Young's modulus and effective electron mass for a set of crystals that contain carbon

Here are 11 crystals that contain carbon with their Young's modulus and effective electron mass, all calculated with LDA in VASP 6.6.1.

\begin{tabular}{lrrr}
\hline
crystal & structure & Young's modulus (GPa) & electron mass (mₑ) \\
\hline
HfSiC2 & P3m1 & 171 & 0.33 \\
SiSn3C4 & P-43m & 260 & 0.47 \\
Al2CS & P3m1 & 155 & 0.37 \\
Mg6SiTe2C & Fm-3m & 89 & 0.31 \\
SiC & P6\_3mc & 449 & 0.36 \\
TiSiC2 & P3m1 & 208 & 0.24 \\
Ga2CS & P3m1 & 152 & 0.38 \\
TiSi3C4 & P3m1 & 262 & 0.42 \\
SiC & zinc blende & 450 & 0.29 \\
Si2CO6 & C2 & 147 & 0.54 \\
Si3SnC4 & P-43m & 365 & 0.58 \\
\hline
\end{tabular}

The Young's modulus ranges from 89 GPa for Mg6SiTe2C up to 450 GPa for SiC (zinc blende). Sorting by Young's modulus does not bring the effective electron mass into any clear order in this set.